This table records the formation energy and density of states near the Fermi level calculated for 9 crystals that contain titanium. Quantum ESPRESSO was used with rev-vdW-DF2 throughout.

| crystal | formation energy (eV/atom) | DOS within 0.2 eV of the Fermi level (states/eV per atom) |
|---|---|---|
| Ti2SeS3 (P3m1) | -1.41 | 0.2 |
| TiSeS (P3m1) | -1.34 | 0.2 |
| TiTeSe (P-6m2) | -0.79 | 0.6 |
| TiMo2Se6 (P-3m1) | -0.69 | 0.4 |
| TiSn2Se6 (R-3) | -0.56 | 0.5 |
| TiPt2Te3Se3 (P3m1) | -0.51 | 0.5 |
| TiSnTe4 (P2/m) | -0.38 | 0.6 |
| TiMoTe4 (P2/m) | -0.37 | 0.8 |
| TiSn2Te6 (C2/m) | -0.29 | 0.6 |

No crystal in the table had a formation energy above that of TiSn2Te6, which was -0.29 eV/atom, or below that of Ti2SeS3, which was -1.41 eV/atom. The formation energy tended to follow the density of states near the Fermi level. Crystals whose density of states near the Fermi level was higher generally showed a higher formation energy. The tendency did not hold for TiTeSe and TiPt2Te3Se3. TiTeSe had a density of states near the Fermi level of 0.6 states/eV per atom and a formation energy of -0.79 eV/atom, while TiPt2Te3Se3 had 0.5 states/eV per atom and -0.51 eV/atom, so the higher density of states near the Fermi level came with the lower formation energy. A mean formation energy of -0.88 eV/atom was found for the 6 crystals that contain selenium, compared with -0.35 eV/atom for the remaining ones.